Point defects in crystals that contain gallium: calculated defect formation energy and maximum gap near the Fermi level

Calculations with VASP at the LDA level supply the defect formation energy and maximum gap near the Fermi level of the 13 point defects in crystals that contain gallium assembled in the table.

| crystal | crystal structure | defect | defect formation energy (eV) | max. gap near the Fermi level (eV) |
|---|---|---|---|---|
| Ga2O3 | R-3c | Ga vacancy, cell of 39 atoms | 9.9 | 2.929 |
| GaBSbAs | R3m | As vacancy, cell of 27 atoms | 2.6 | 0.515 |
| GaP | R-3m | Ga interstitial, cell of 29 atoms | 2.7 | 0.462 |
| GaAlAs2 | P-4m2 | Al interstitial, cell of 33 atoms | 2.4 | 0.798 |
| Al7GaN8 | Cm | N vacancy (site 8 of 8), cell of 31 atoms | 6.3 | 2.478 |
| Al3Ga2Sb5 | R3m | Ga-on-Al antisite (site 1 of 3), cell of 30 atoms | 0.0 | 0.513 |
| GaIn2N3 | P3m1 | N vacancy (site 2 of 6), cell of 35 atoms | 1.9 | 0.676 |
| ScZnGaO4 | R3m | O vacancy (next to 3 Sc and 1 Zn), cell of 27 atoms | 5.8 | 1.290 |
| Ga3PO7 | R3m | Li interstitial, cell of 34 atoms | 0.3 | 3.612 |
| Al3GaO6 | R3 | Li interstitial, cell of 41 atoms | 2.3 | 4.669 |
| MgGaInO4 | R3m | In-on-Ga antisite, cell of 28 atoms | 1.5 | 2.113 |
| Ga3AlN4 | P3m1 | Al-on-Ga antisite (site 3 of 3), cell of 32 atoms | −1.8 | 2.648 |
| GaCu2BSe4 | I-4 | Ga-on-B antisite, cell of 32 atoms | −0.9 | 0.979 |

No consistent connection between the defect formation energy and the maximum gap near the Fermi level emerges from these data. Of the crystals in the table, the Ga vacancy in Ga2O3 has the highest defect formation energy, at 9.9 eV, while the Al-on-Ga antisite in Ga3AlN4 has the lowest, at −1.8 eV.

The defects are neutral, and their energies refer to atoms exchanged with the pure elements.